## Crystals that contain antimony: volume per atom and density

This section reports the volume per atom and density of 10 crystals that contain antimony. The values were computed at the rVV10 level using VASP.

| crystal | structure | volume per atom (Å³) | density (g/cm³) |
|---|---|---|---|
| K2ZnCdSb2 | P-6m2 | 33.77 | 4.09 |
| AlGaSbAs | P3m1 | 27.54 | 4.42 |
| SbTe | P-3m1 | 34.10 | 6.07 |
| Bi2Sb2S3 | R-3m | 28.56 | 6.29 |
| SnBiSbTe4 | R3m | 34.98 | 6.51 |
| In4BiSb3 | I4mm | 31.00 | 6.92 |
| CdNiSb3 | I4mm | 25.56 | 6.97 |
| Mn2Sb | P4/nmm | 16.78 | 7.64 |
| NbRuSb | half-Heusler | 20.40 | 8.57 |
| CdPtSb3 | I4mm | 26.02 | 8.59 |

Where the volume per atom is larger, the density is mostly lower. The tendency does not hold for SnBiSbTe4 and AlGaSbAs: SnBiSbTe4 has the larger volume per atom, 34.98 Å³ against 27.54 Å³, but a higher density, 6.51 g/cm³ against 4.42 g/cm³. The larger volume per atom of SnBiSbTe4 would, taken alone, make it less dense than AlGaSbAs. Its atoms, however, are heavier on average. The mean atomic mass is 137.12 u for SnBiSbTe4 and 73.35 u for AlGaSbAs. Since density is mean atomic mass over volume per atom, this difference decides the outcome. The density ranges from 4.09 g/cm³ for K2ZnCdSb2 to 8.59 g/cm³ for CdPtSb3.